Computed minimum direct gaps of crystals that contain rubidium

The following minimum direct gaps of 7 crystals that contain rubidium were calculated with GPAW 26.7.0 at the HSE06@PBE level. The geometries were relaxed with PBE prior to these calculations. The mean atomic mass is not a calculated result but follows from the formula.

| crystal | minimum direct gap (eV) | mean atomic mass (u) |
|---|---|---|
| Rb3NbO8 (I-42m) | 5.2 | 39.78 |
| RbPH2O4 (Fdd2) | 6.9 | 22.81 |
| CsRbI2 (R-3m) | 4.7 | 118.04 |
| Rb3AuO2 (R-3c) | 3.3 | 80.90 |
| RbPH2O4 (P2_1/m) | 6.9 | 22.81 |
| RbGeI3 (P2_1/m) | 3.3 | 107.76 |
| Rb4Si2GeCS2 (Cm) | 1.7 | 54.68 |

For the 4 crystals that contain oxygen, the mean minimum direct gap comes to 5.6 eV, while the other crystals give 3.2 eV. In general, the minimum direct gap is smaller where the mean atomic mass is higher. Compare CsRbI2 with Rb4Si2GeCS2: the mean atomic mass is 118.04 u against 54.68 u, while the minimum direct gap is 4.7 eV against 1.7 eV, so the minimum direct gap of CsRbI2 is larger despite its higher mean atomic mass.